Below are calculated values for 15 yttrium-doped crystals. The table gives the distance to the site's neighbours, change in volume per atom and maximum atomic spin moment, computed with r2SCAN in VASP.

```
crystal    crystal structure                                                                defect  mean distance to neighbours (Å)  change in volume (%)  max. spin moment of an atom (μB)
BaCl2               fluorite                                             Y-doped, cell of 24 atoms                             2.98                  -3.4                              0.66
BaO2                  I4/mmm                                             Y-doped, cell of 24 atoms                             2.57                  -1.4                              0.50
Sr2ZnN2               I4/mmm                                             Y-doped, cell of 25 atoms                             2.49                  -2.6                              0.11
BaH2                    Pnma                                             Y-doped, cell of 24 atoms                             2.36                  -6.2                              0.04
ZrTiO4                  P2/c                                             Y-doped, cell of 24 atoms                             2.33                   2.5                              0.11
ZrHfGe2O8               P422                                             Y-doped, cell of 48 atoms                             2.32                   1.5                              0.04
HfSiC2                   R3m  Y-doped, +2.25% biaxial strain in the (0001) plane, cell of 28 atoms                             2.30                   1.0                              0.39
ZrHfO4                  Pban                                             Y-doped, cell of 24 atoms                             2.28                   2.3                              0.07
ZrO2                P4_2/nmc                                             Y-doped, cell of 24 atoms                             2.28                   2.0                              0.07
HfO2                  P2_1/c                                             Y-doped, cell of 24 atoms                             2.27                   2.8                              0.16
Zr3HfO8                 Pmm2                                             Y-doped, cell of 24 atoms                             2.26                   2.4                              0.13
Hf2Si3C5                P3m1                                             Y-doped, cell of 40 atoms                             2.25                   1.1                              0.13
Zr3TiO8                I-42m                                             Y-doped, cell of 24 atoms                             2.25                   2.2                              0.13
MgO2                    Pa-3                                             Y-doped, cell of 48 atoms                             2.24                   3.0                              0.08
Ta2O5                   Cmmm                                             Y-doped, cell of 28 atoms                             2.23                   2.5                              0.30
```

In this table, the change in volume per atom and the maximum atomic spin moment show no clear relation. Of the crystals in the table, 3 contain barium. They average 0.40 μB in maximum atomic spin moment. The remaining crystals average 0.14 μB.